Calculations with LDA in SIESTA 5.4.2 were carried out for 8 crystals that contain germanium, and the resulting degree of spin polarisation near the Fermi level and maximum atomic spin moment are collected in the table. The structures used were not relaxed with the present method but had been relaxed earlier with rev-vdW-DF2. The column with the mean atomic mass is derived from the formula, not from the calculated results.

| crystal | degree of spin polarisation (%) | max. spin moment of an atom (μB) | mean atomic mass (u) |
|---|---|---|---|
| Cr2GePbO6 (P4mm) | 99.8 | 2.033 | 47.98 |
| MnGe2Te4 (R3m) | 32.9 | 3.359 | 101.51 |
| Mn2Ge2TeSe3 (Pm) | 18.8 | 4.388 | 77.46 |
| Mn2Ge2O5 (P-3m1) | 67.7 | 2.621 | 37.24 |
| Cr2Ge2O5 (P-3m1) | 65.9 | 2.251 | 36.58 |
| V2Ge2Te5 (P-3m1) | 95.8 | 2.271 | 98.35 |
| MnGeO2 (P4mm) | 11.2 | 3.466 | 39.89 |
| Fe2Ge2O5 (P-3m1) | 38.1 | 3.164 | 37.44 |

The largest maximum atomic spin moment in the table is found for Mn2Ge2TeSe3 (4.388 μB), and the smallest maximum atomic spin moment for Cr2GePbO6 (2.033 μB). Where a crystal has a higher degree of spin polarisation near the Fermi level than another, its maximum atomic spin moment is in most cases smaller. An exception is found for Mn2Ge2TeSe3 and MnGeO2: Mn2Ge2TeSe3 has the higher degree of spin polarisation near the Fermi level of the two (18.8 % against 11.2 %), yet its maximum atomic spin moment is larger (4.388 μB against 3.466 μB). A mean maximum atomic spin moment of 3.458 μB is obtained for the 4 crystals that contain manganese, compared with 2.430 μB for the others.